Calculated lattice parameter a and density of crystals with the rock-salt structure

What follows is a table of 8 crystals with the rock-salt structure together with their lattice parameter a and density. The values are not measured but calculated, using optPBE-vdW as implemented in VASP. Of the quantities in the table, only the mean atomic mass is not a calculated result, being given by the formula of each crystal.

| crystal | a (Å) | density (g/cm³) | mean atomic mass (u) |
|---|---|---|---|
| NiO | 4.218 | 6.61 | 37.3 |
| ScS | 5.240 | 3.55 | 38.5 |
| BaS | 6.463 | 4.17 | 84.7 |
| PbS | 6.031 | 7.24 | 119.6 |
| InTe | 6.342 | 6.31 | 121.2 |
| LaTe | 6.515 | 6.40 | 133.3 |
| PbSe | 6.245 | 7.80 | 143.1 |
| PbTe | 6.600 | 7.73 | 167.4 |

Among these crystals the lattice parameter a is largest for PbTe, at 6.600 Å, and smallest for NiO, at 4.218 Å. The lattice parameter a and the mean atomic mass tend to go together: where the lattice parameter a is larger, the mean atomic mass is mostly higher as well. Compare BaS and PbSe. Although the lattice parameter a of BaS is larger (6.463 Å against 6.245 Å), its mean atomic mass (84.7 u) is lower than the 143.1 u of PbSe.